**Sheets that contain sulfur and their calculated ionisation energy, band gap and electron affinity**

Below are the ionisation energy, band gap and electron affinity of 14 sheets that contain sulfur. All values were calculated at the HSE06@PBE level with GPAW. Before these calculations, the structures were relaxed with a different method, PBE.

| crystal | ionisation energy (eV) | band gap (eV) | electron affinity (eV) |
|---|---|---|---|
| In2S3 | 7.4 | 1.821 | 5.63 |
| ZrHfSnS6 | 7.2 | 1.641 | 5.58 |
| ZrHf2S6 | 7.0 | 2.242 | 4.74 |
| HfPtS4 | 6.6 | 1.630 | 4.95 |
| Zr2Hf2Se3S5 | 6.5 | 1.691 | 4.79 |
| Ga3SeS2 | 6.4 | 2.976 | 3.41 |
| SiGeSn2Se6S2 | 6.4 | 0.904 | 5.47 |
| GeBiSbS4 | 6.3 | 1.537 | 4.72 |
| WMo2S6 | 6.0 | 2.265 | 3.78 |
| MgAu2SiS4 | 5.9 | 2.822 | 3.11 |
| Zr2Hf2Te3Se3S2 | 5.3 | 0.622 | 4.72 |
| ReMoS4 | 5.1 | 0.955 | 4.11 |
| SnS | 5.0 | 1.989 | 2.97 |
| Pb2SO | 4.9 | 2.175 | 2.77 |

There is a general tendency for the ionisation energy to be higher in crystals whose electron affinity is larger, with some departures. Compare Zr2Hf2Te3Se3S2 with Ga3SeS2. The electron affinity is 4.72 eV for Zr2Hf2Te3Se3S2 and 3.41 eV for Ga3SeS2, so it is larger for Zr2Hf2Te3Se3S2, yet the ionisation energy of Zr2Hf2Te3Se3S2, 5.3 eV, is lower than the 6.4 eV of Ga3SeS2. SiGeSn2Se6S2 and ZrHf2S6 form a further exception: SiGeSn2Se6S2 has the larger electron affinity (5.47 eV against 4.74 eV), yet its ionisation energy of 6.4 eV is lower than the 7.0 eV of ZrHf2S6. ZrHf2S6 and Zr2Hf2Te3Se3S2 have nearly the same electron affinity (4.74 eV and 4.72 eV), but clearly different ionisation energies (7.0 eV and 5.3 eV). At the upper end of the electron affinity values is In2S3 with 5.63 eV. At the lower end is Pb2SO with 2.77 eV. A mean electron affinity of 4.96 eV is found for the 5 crystals that contain hafnium, compared with 4.00 eV for the remainder.